Crystals that contain nitrogen: volume per atom and net spin moment per atom

The following table contains calculated values of the volume per atom and net spin moment per atom for 8 crystals that contain nitrogen. The calculations were carried out in VASP with PBEsol.

```json
[
  {"crystal": "VMoN2 (P4/mmm)", "volume per atom (Å³)": 9.25, "net moment per atom (μB)": 0.0},
  {"crystal": "Mn2NCl (P3m1)", "volume per atom (Å³)": 12.52, "net moment per atom (μB)": 0.7},
  {"crystal": "Mn3SnN (Pm-3m)", "volume per atom (Å³)": 11.14, "net moment per atom (μB)": 0.5},
  {"crystal": "ZrVN2 (P-3m1)", "volume per atom (Å³)": 10.31, "net moment per atom (μB)": 0.1},
  {"crystal": "HfRuN2 (P4/mmm)", "volume per atom (Å³)": 10.55, "net moment per atom (μB)": 0.1},
  {"crystal": "Zr3CrN4 (Pm-3m)", "volume per atom (Å³)": 11.27, "net moment per atom (μB)": 0.4},
  {"crystal": "InCo6BiN2 (P4/mmm)", "volume per atom (Å³)": 11.38, "net moment per atom (μB)": 0.6},
  {"crystal": "Zr2HfCrN4 (C2/m)", "volume per atom (Å³)": 10.88, "net moment per atom (μB)": 0.1}
]
```

Mn2NCl is found to have the largest net spin moment per atom in the table (0.7 μB), while VMoN2 has the smallest (0.0 μB). As a rule, the crystals with the larger volume per atom are also those with the larger net spin moment per atom. Zr3CrN4 and Mn3SnN run against this tendency. Although Zr3CrN4 has the larger volume per atom (11.27 Å³, compared with 11.14 Å³ for Mn3SnN), its net spin moment per atom of 0.4 μB is smaller than the 0.5 μB of Mn3SnN.